Distance to the site's neighbours and change in volume per atom of point defects in crystals that contain aluminium

For 18 point defects in crystals that contain aluminium I computed distance to the site's neighbours and change in volume per atom at the r2SCAN+D3(BJ) level in the unnamed plane-wave code. The table gives the values.

```
crystal,crystal structure,defect,mean distance to neighbours (Å),change in volume (%)
AlB2PN2,Cm,8.33% O,1.4188,-2.868
ScZn3AlO6,R3m,"Ga-doped, cell of 44 atoms",1.8830,0.581
Al2AsP,P3m1,"C-doped, cell of 48 atoms",2.0248,-2.136
NaAlO2,R-3m,"Ge-doped, cell of 64 atoms",2.0498,1.520
Al6C3N2,R-3m,"Zn-doped, cell of 44 atoms",2.0844,0.512
YAlO3,R32,"Ge-doped, cell of 40 atoms",2.1123,1.602
Al3GaP2N2,P3m1,"In-doped, cell of 32 atoms",2.2028,1.806
Al3B2AsP4,R3m,"Ge-doped, cell of 40 atoms",2.2709,0.142
ScAlGa4N6,Cm,"P-doped, cell of 36 atoms",2.2879,3.471
AlGa3P4,P-4m2,"Si-doped, cell of 32 atoms",2.3839,0.538
Al4Ga2P3N3,P3m1,"In-doped, cell of 48 atoms",2.4120,1.031
Al7GaP8,Pm,"Ge-doped, cell of 32 atoms",2.4290,0.925
YSc3AlN5,R3m,"S-doped, cell of 30 atoms",2.4832,3.132
Al4In3As4P3,R3m,"Ge-doped, cell of 56 atoms",2.5306,0.376
Al2Au,antifluorite,"Zn-doped, cell of 48 atoms",2.5586,-0.329
La3AlO,Pm-3m,"S-doped, cell of 40 atoms",2.6842,3.558
ScAl3,Cu3Au type,25% Ti,2.8213,-2.580
ScAl2,cubic Laves,6.25% Hf,3.1287,-0.381
```

Of all the crystals, ScAl2 with 6.25% Hf has the largest distance to the site's neighbours, at 3.1287 Å, and AlB2PN2 with 8.33% O has the smallest, at 1.4188 Å. No clear connection between the distance to the site's neighbours and the change in volume per atom shows up in these results. A pair with similar distance to the site's neighbours but distinct change in volume per atom is S-doped YSc3AlN5 (2.4832 Å, 3.132 %) and Ge-doped Al4In3As4P3 (2.5306 Å, 0.376 %).